Results table: formation energy, density and mean nearest-neighbour distance of crystals of two elements

Below are 9 crystals of two elements with their formation energy, density and mean nearest-neighbour distance, as calculated using VASP 6.6.1 with r2SCAN+rVV10.

| crystal | structure | formation energy (eV/atom) | density (g/cm³) | mean nearest-neighbour distance (Å) |
|---|---|---|---|---|
| SiC | P6_3/mmc | 0.1979 | 2.25 | 1.78 |
| NaB | P6_3/mmc | 0.0407 | 1.89 | 2.14 |
| NiBi | NiAs type | 0.0013 | 11.66 | 2.66 |
| HgTe | wurtzite | -0.1495 | 7.78 | 2.83 |
| PbTe | CsCl type | -0.2536 | 9.00 | 3.42 |
| Ti3Te4 | R-3m | -0.5359 | 5.99 | 2.72 |
| ZnSe | zinc blende | -0.8243 | 5.33 | 2.44 |
| BN | Fmm2 | -1.4489 | 2.32 | 1.44 |
| WO3 | P4/ncc | -2.2845 | 7.24 | 1.82 |

At the top of the mean nearest-neighbour distance range sits PbTe with 3.42 Å. At the bottom is BN with 1.44 Å. Where density is higher, mean nearest-neighbour distance is usually larger too. Against the tendency, NiBi shows a higher density than HgTe (11.66 g/cm³ vs. 7.78 g/cm³), while its mean nearest-neighbour distance is smaller (2.66 Å vs. 2.83 Å).